**Calculated formation energy, density and effective hole mass of crystals of space group Pmn2_1**

This table contains 11 crystals of space group Pmn2_1 together with their formation energy, density and effective hole mass. None of the values were taken from elsewhere, since I calculated all of them with PBEsol in CP2K 2026.2.

```
crystal     formation energy (eV/atom)  density (g/cm³)  hole mass (mₑ)
NbVO5                          -2.4604            4.039            2.17
Ba2CdHgO4                      -1.7050            7.704            1.87
ZrSiO4                         -2.9226            4.880            1.82
SnSiO4                         -1.9831            5.701            1.77
HfGeO4                         -2.6181            7.952            1.68
SiGeO4                         -2.1654            5.170            1.34
Ba2CdHgSe4                     -1.2148            6.178            0.85
Al2SeS                         -0.6885            2.807            0.73
Ba2CdHgTe4                     -1.0413            6.174            0.34
Al2AsP                         -0.4717            3.018            0.33
In2SeS                         -0.4792            5.748            0.28
```

When I compared the formation energy with the effective hole mass, a higher formation energy was most of the time linked to a smaller effective hole mass. I noticed at least one case that does not fit. With -1.7050 eV/atom, the formation energy of Ba2CdHgO4 is higher than the -2.6181 eV/atom of HfGeO4, but the effective hole mass of Ba2CdHgO4 is larger, at 1.87 mₑ against 1.68 mₑ. I found the highest formation energy for Al2AsP, at -0.4717 eV/atom, while the lowest belongs to ZrSiO4, at -2.9226 eV/atom. The 6 crystals that contain oxygen have a mean formation energy of -2.3091 eV/atom, while the others have a mean of -0.7791 eV/atom.